We calculate the band gaps of 13 crystals that contain scandium with AM05 in ABINIT, and the following table reports the results. Before these calculations, we relax the crystal structures with PBEsol. The formula of each crystal fixes its mean atomic mass, so this column is not a computed result.

```
crystal,structure,band gap (eV),mean atomic mass (u)
Sc2ZrAs2SeS,Pmmm,0.00,63.14
Sc2ZrAs2S2,Pmmm,0.00,56.44
ScInO3,R-3,3.02,41.55
Sc2GeS4,I-4m2,0.22,41.54
YSc4InN6,Cm,0.46,38.97
Sc2GaInO6,R-3,3.50,37.04
Sc4AlInN6,Cm,0.78,33.81
La2YScBe4O10,P1,4.24,33.76
ScGaO3,R-3,4.20,32.54
Sc3GaO6,R3,4.31,30.06
KScTi2O6,P4/mmm,1.86,27.58
YScSi2O7,C2,4.78,27.46
ScAlMgO4,R3m,4.37,22.89
```

Consider Sc4AlInN6 and La2YScBe4O10. Their mean atomic mass nearly coincides at 33.81 u and 33.76 u, while the band gap takes the distinct values 0.78 eV and 4.24 eV. A higher mean atomic mass tends to go with a smaller band gap in this table. Compare La2YScBe4O10 with KScTi2O6. The mean atomic mass of La2YScBe4O10 is higher (33.76 u against 27.58 u), while its band gap is larger (4.24 eV against 1.86 eV). Calculations of this kind do not show whether all of these crystals can be made. Some of them exist only on paper.